Calculated Debye temperature, Young's modulus and volume per atom of crystals of space group I4/mmm that contain indium

We compute the Debye temperature, Young's modulus and volume per atom of 10 crystals of space group I4/mmm that contain indium with PBE, using the unnamed plane-wave code, and collect the results in the table below. With PBE, volumes tend to exceed measured values slightly, which lowers the densities slightly.

| crystal | elastic Debye temperature (K) | Young's modulus (GPa) | volume per atom (Å³) |
|---|---|---|---|
| MgIn3 | 129.09 | 21 | 25.457 |
| Sc4InN5 | 738.53 | 325 | 11.814 |
| Y2Al5In | 429.63 | 132 | 20.284 |
| Sc3In2N5 | 642.62 | 293 | 12.121 |
| Y2Ga5In | 269.40 | 82 | 20.625 |
| Y2InSn5 | 186.46 | 52 | 26.153 |
| Y2InPb5 | 133.13 | 39 | 28.694 |
| Y2AlIn5 | 227.46 | 68 | 24.238 |
| Y2InTl5 | 139.08 | 42 | 26.979 |
| Sc3InN4 | 709.27 | 315 | 11.886 |

The volume per atom ranges from 11.814 Å³ for Sc4InN5 to 28.694 Å³ for Y2InPb5. The Debye temperature and the volume per atom run in opposite directions: where the Debye temperature is higher, the volume per atom is usually smaller. One exception is Y2InTl5: its Debye temperature is higher than that of MgIn3 (139.08 K against 129.09 K), yet its volume per atom is larger (26.979 Å³ against 25.457 Å³).